The table below gives the defect formation energy and maximum shift of a host atom of 13 hydrogen interstitials in crystals that contain nitrogen. All values were calculated with PET-OMat-S in UPET.

```
crystal    crystal structure                            defect  defect formation energy (eV)  max. shift of a host atom (Å)
TaNb3PN3                  Pm  H interstitial, cell of 33 atoms                           0.5                          0.053
ScIn3N4                Pm-3m  H interstitial, cell of 33 atoms                           0.8                          0.301
ScN                rock salt  H interstitial, cell of 33 atoms                           0.9                          0.124
Sc2AlN3                 P2/m  H interstitial, cell of 25 atoms                           1.0                          0.452
Zr4HfC2N3                R3m  H interstitial, cell of 31 atoms                           1.1                          0.096
ZrHfCN                   R3m  H interstitial, cell of 29 atoms                           1.2                          0.093
Zr2TaC2N              I4/mmm  H interstitial, cell of 31 atoms                           1.2                          0.068
TaNb3N4                P-6m2  H interstitial, cell of 25 atoms                           1.3                          0.063
ZrN                rock salt  H interstitial, cell of 33 atoms                           1.4                          0.141
Zr2Ti3N5                R-3m  H interstitial, cell of 41 atoms                           1.7                          0.121
Ge3Sn3N8                 P-6  H interstitial, cell of 29 atoms                           2.3                          0.044
Al2GaN3                   Cm  H interstitial, cell of 25 atoms                           2.5                          0.570
AlN                 wurtzite  H interstitial, cell of 49 atoms                           2.8                          0.058
```

The maximum shift of a host atom ranges from 0.044 Å for the H interstitial in Ge3Sn3N8 to 0.570 Å for the H interstitial in Al2GaN3. For this set of crystals, the maximum shift of a host atom and the defect formation energy appear to vary independently of each other. The 3 crystals that contain aluminium have a mean maximum shift of a host atom of 0.360 Å. For the others, the mean is 0.110 Å. We treat the defects as neutral, and the energies given are for exchange of atoms with the pure elements.